For 20 point defects in crystals that contain zinc, the gap between filled and empty levels and maximum shift of a host atom given below were calculated with PBEsol, using VASP.

| crystal | crystal structure | defect | gap between filled and empty levels (eV) | max. shift of a host atom (Å) |
|---|---|---|---|---|
| Zn2CdO3 | P6_3mc | Cd interstitial, cell of 37 atoms | 0.0 | 1.69 |
| MgZnGeO4 | Imma | H interstitial, cell of 29 atoms | 0.0 | 0.38 |
| Zn3Cd2HgTe6 | P3m1 | Cu interstitial, cell of 37 atoms | 0.0 | 0.17 |
| ZnBe3O4 | I-42m | Be vacancy (site 2 of 2), +0.5% biaxial strain in the (001) plane, cell of 39 atoms | 0.0 | 0.30 |
| ZnSnSb2 | I-42d | Sn-on-Zn antisite, cell of 32 atoms | 0.0 | 0.22 |
| ZnCdAsCl | R3m | Cd-on-Zn antisite, cell of 28 atoms | 0.0 | 0.15 |
| Ba2ZnMoO6 | Fm-3m | Mo vacancy, cell of 39 atoms | 0.0 | 0.25 |
| ZnBeSe2 | P3m1 | Zn vacancy, cell of 35 atoms | 0.0 | 0.23 |
| Mg3Zn2O5 | R-3m | Mg vacancy (site 2 of 2), cell of 39 atoms | 0.0 | 0.16 |
| CaMgZnO3 | P3m1 | Zn vacancy, cell of 23 atoms | 0.1 | 0.27 |
| NaZnAs | P4/nmm | O interstitial, cell of 25 atoms | 0.5 | 0.56 |
| CdZnS2 | P-4m2 | Zn-on-S antisite, cell of 32 atoms | 0.5 | 0.61 |
| Zn2TeSe | P3m1 | Se interstitial, +3% biaxial strain in the (0001) plane, cell of 37 atoms | 0.5 | 1.01 |
| ZnCd3Se4 | P-43m | Zn-on-Cd antisite, cell of 32 atoms | 0.6 | 0.16 |
| ZnCd3SeS3 | R3m | Cd-on-Zn antisite, cell of 32 atoms | 1.0 | 0.17 |
| Mg3ZnS4 | Cmmm | S vacancy (next to 4 Mg and 2 Zn), cell of 31 atoms | 1.1 | 0.75 |
| MgZn3O4 | Pm-3m | O vacancy (next to 2 Mg and 4 Zn), cell of 31 atoms | 1.4 | 0.13 |
| Zn2SeS | R3m | S interstitial, cell of 29 atoms | 1.6 | 0.99 |
| MgZnSe2 | R3m | Mg-on-Zn antisite, cell of 28 atoms | 1.8 | 0.10 |
| Zn3BeS4 | R3m | Zn-on-Be antisite, cell of 32 atoms | 2.5 | 0.16 |

The values show no systematic dependence of the gap between filled and empty levels on the maximum shift of a host atom. The Cd interstitial in Zn2CdO3 has the largest maximum shift of a host atom in the table, 1.69 Å. The smallest value, 0.10 Å, belongs to the Mg-on-Zn antisite in MgZnSe2.